# A table of crystals of space group I4/mmm and their basal-plane thermal expansion coefficient at 300 K and elastic constant C11

This table collects 13 crystals of space group I4/mmm together with their basal-plane thermal expansion coefficient at 300 K and elastic constant C11. The values come from calculations with PET-OMAD-S, run in UPET.

```
crystal   basal-plane thermal expansion coefficient at 300 K (×10⁻⁶/K)  C11 (GPa)
WMo2                                                              5.27      435.1
MoSi2                                                             7.32      371.3
TaAs2                                                            10.68      236.2
BePd2                                                            10.82      322.0
LuAg2                                                            11.79      109.0
YAg2                                                             13.68      103.0
ZrAu2                                                            14.29      166.3
Hf2Cd                                                            17.12      162.2
Sr2Bi                                                            18.30       46.1
Na2HgO2                                                          27.18       78.6
Al3Ag                                                            31.00      121.2
K2HgO2                                                           38.23       40.2
BaCu2Se2                                                         46.34      107.0
```

The highest elastic constant C11 belongs to WMo2 (435.1 GPa), and the lowest to K2HgO2 (40.2 GPa). As a general tendency, the elastic constant C11 is lower where the basal-plane thermal expansion coefficient at 300 K is larger. Here is one case that does not fit: the basal-plane thermal expansion coefficient at 300 K is 31.00 ×10⁻⁶/K for Al3Ag and 13.68 ×10⁻⁶/K for YAg2, while the elastic constant C11 is 121.2 GPa for Al3Ag and 103.0 GPa for YAg2, so Al3Ag has the higher elastic constant C11 of the two.